Computed density, mean nearest-neighbour distance and formation energy of selected crystals that contain molybdenum

For 19 crystals that contain molybdenum, the density, mean nearest-neighbour distance and formation energy were calculated with PBEsol using VASP 6.6.1, and the results are given below. The mean atomic mass in the table is not a calculated result but follows directly from the formula.

```json
[
  {"crystal": "TaW2Mo3N6 (P3m1)", "density (g/cm³)": 10.8, "mean nearest-neighbour distance (Å)": 1.97, "formation energy (eV/atom)": -0.3615, "mean atomic mass (u)": 76.7},
  {"crystal": "La2MoO6 (P-31m)", "density (g/cm³)": 6.0, "mean nearest-neighbour distance (Å)": 2.04, "formation energy (eV/atom)": -2.7014, "mean atomic mass (u)": 52.2},
  {"crystal": "TiNbMo2N4 (Cm)", "density (g/cm³)": 8.1, "mean nearest-neighbour distance (Å)": 2.08, "formation energy (eV/atom)": -0.9879, "mean atomic mass (u)": 48.6},
  {"crystal": "TiMoN2 (C2/m)", "density (g/cm³)": 7.4, "mean nearest-neighbour distance (Å)": 2.13, "formation energy (eV/atom)": -1.2028, "mean atomic mass (u)": 43.0},
  {"crystal": "Hf2MoC2N (I4mm)", "density (g/cm³)": 12.1, "mean nearest-neighbour distance (Å)": 2.22, "formation energy (eV/atom)": -0.9877, "mean atomic mass (u)": 81.8},
  {"crystal": "ZrMoS5 (I4mm)", "density (g/cm³)": 2.4, "mean nearest-neighbour distance (Å)": 2.28, "formation energy (eV/atom)": -0.4577, "mean atomic mass (u)": 49.6},
  {"crystal": "TaWMo2P4 (P3m1)", "density (g/cm³)": 8.8, "mean nearest-neighbour distance (Å)": 2.40, "formation energy (eV/atom)": -0.0231, "mean atomic mass (u)": 85.1},
  {"crystal": "TaIr2MoSi2 (Pmn2_1)", "density (g/cm³)": 13.9, "mean nearest-neighbour distance (Å)": 2.44, "formation energy (eV/atom)": -0.7107, "mean atomic mass (u)": 119.6},
  {"crystal": "TaNbMoP3 (R3)", "density (g/cm³)": 8.5, "mean nearest-neighbour distance (Å)": 2.49, "formation energy (eV/atom)": -0.9455, "mean atomic mass (u)": 77.1},
  {"crystal": "Mo3Ge5Sn2 (I-4m2)", "density (g/cm³)": 6.4, "mean nearest-neighbour distance (Å)": 2.51, "formation energy (eV/atom)": 0.5444, "mean atomic mass (u)": 88.8},
  {"crystal": "ZrMoP (P-62m)", "density (g/cm³)": 7.7, "mean nearest-neighbour distance (Å)": 2.57, "formation energy (eV/atom)": -1.0858, "mean atomic mass (u)": 72.7},
  {"crystal": "CoRuMo2 (P3m1)", "density (g/cm³)": 10.6, "mean nearest-neighbour distance (Å)": 2.58, "formation energy (eV/atom)": 0.2031, "mean atomic mass (u)": 88.0},
  {"crystal": "FeMo2 (P-3m1)", "density (g/cm³)": 9.9, "mean nearest-neighbour distance (Å)": 2.58, "formation energy (eV/atom)": 0.1443, "mean atomic mass (u)": 82.6},
  {"crystal": "W7Mo (Pm-3)", "density (g/cm³)": 18.0, "mean nearest-neighbour distance (Å)": 2.59, "formation energy (eV/atom)": 0.1005, "mean atomic mass (u)": 172.9},
  {"crystal": "NiWMo (P3m1)", "density (g/cm³)": 13.3, "mean nearest-neighbour distance (Å)": 2.63, "formation energy (eV/atom)": 0.2826, "mean atomic mass (u)": 112.8},
  {"crystal": "AgMo (Pmma)", "density (g/cm³)": 10.7, "mean nearest-neighbour distance (Å)": 2.66, "formation energy (eV/atom)": 0.4799, "mean atomic mass (u)": 101.9},
  {"crystal": "Al10CoMo (R-3)", "density (g/cm³)": 4.0, "mean nearest-neighbour distance (Å)": 2.66, "formation energy (eV/atom)": -0.1342, "mean atomic mass (u)": 35.4},
  {"crystal": "WMo6 (C2/m)", "density (g/cm³)": 11.7, "mean nearest-neighbour distance (Å)": 2.71, "formation energy (eV/atom)": -0.0061, "mean atomic mass (u)": 108.5},
  {"crystal": "WMo5 (C2/m)", "density (g/cm³)": 11.9, "mean nearest-neighbour distance (Å)": 2.71, "formation energy (eV/atom)": -0.0053, "mean atomic mass (u)": 110.6}
]
```

- Crystals with a higher mean atomic mass mostly have a higher density as well.
- Mo3Ge5Sn2 goes against this tendency: its mean atomic mass is higher than that of TaW2Mo3N6 (88.8 u against 76.7 u), yet its density is lower (6.4 g/cm³ against 10.8 g/cm³).
- The lower density of Mo3Ge5Sn2 compared with TaW2Mo3N6 comes from the space its atoms occupy. Each atom takes up 23.0 Å³ on average, against 11.8 Å³, which more than makes up for the higher atomic mass.
- Taking the 6 crystals that contain tungsten separately, their mean density is 12.4 g/cm³, compared with 8.3 g/cm³ for the remaining crystals.
- Among these crystals, the density is highest for W7Mo (18.0 g/cm³) and lowest for ZrMoS5 (2.4 g/cm³).